Let us work through a set of 11 silicon vacancies in crystals that contain carbon. Their defect formation energy, outward shift of the neighbours and maximum shift of a host atom were calculated with VASP 6.6.1 at the PBE level and are listed below.

```
crystal  crystal structure                                       defect  defect formation energy (eV)  mean outward shift of neighbours (Å)  max. shift of a host atom (Å)
WSiC2               P6_3mc                 Si vacancy, cell of 31 atoms                         3.879                                 0.223                           0.37
Si4GeC3              P-43m                 Si vacancy, cell of 31 atoms                         1.348                                -0.421                           1.73
MoSi4C5               P3m1   Si vacancy (site 1 of 4), cell of 39 atoms                         4.980                                 0.204                           0.26
TaSiC2                 R3m                 Si vacancy, cell of 27 atoms                         3.237                                 0.362                           0.41
Si7SnC8                 Pm   Si vacancy (site 4 of 7), cell of 31 atoms                         6.614                                 0.251                           0.37
TaSi3C4               P3m1   Si vacancy (site 2 of 3), cell of 31 atoms                         5.505                                 0.198                           0.22
Si11C                   Pm  Si vacancy (site 8 of 11), cell of 23 atoms                         1.985                                 0.222                           0.73
Si4SnC5               P3m1   Si vacancy (site 2 of 4), cell of 29 atoms                         7.032                                 0.347                           0.40
Si8GeC3                 Cm   Si vacancy (site 4 of 8), cell of 35 atoms                         0.118                                 0.037                           1.90
Si4PbC5                R3m   Si vacancy (site 4 of 4), cell of 29 atoms                         6.970                                 0.273                           0.32
SiC                   P3m1   Si vacancy (site 1 of 3), cell of 23 atoms                         4.129                                 0.266                           0.28
```

Of all the crystals listed, the Si vacancy in Si4SnC5 has the highest defect formation energy, 7.032 eV, while the Si vacancy in Si8GeC3 has the lowest, 0.118 eV. Now compare defect formation energy with maximum shift of a host atom. On the whole, the crystals with a higher defect formation energy are the ones whose maximum shift of a host atom is smaller. An exception appears with the Si vacancy in Si4SnC5 and the Si vacancy in MoSi4C5. Although the Si vacancy in Si4SnC5 has the higher defect formation energy (7.032 eV against 4.980 eV), its maximum shift of a host atom of 0.40 Å is larger than the 0.26 Å of the Si vacancy in MoSi4C5. These are neutral defects, and the energies count atoms as exchanged with the pure elements.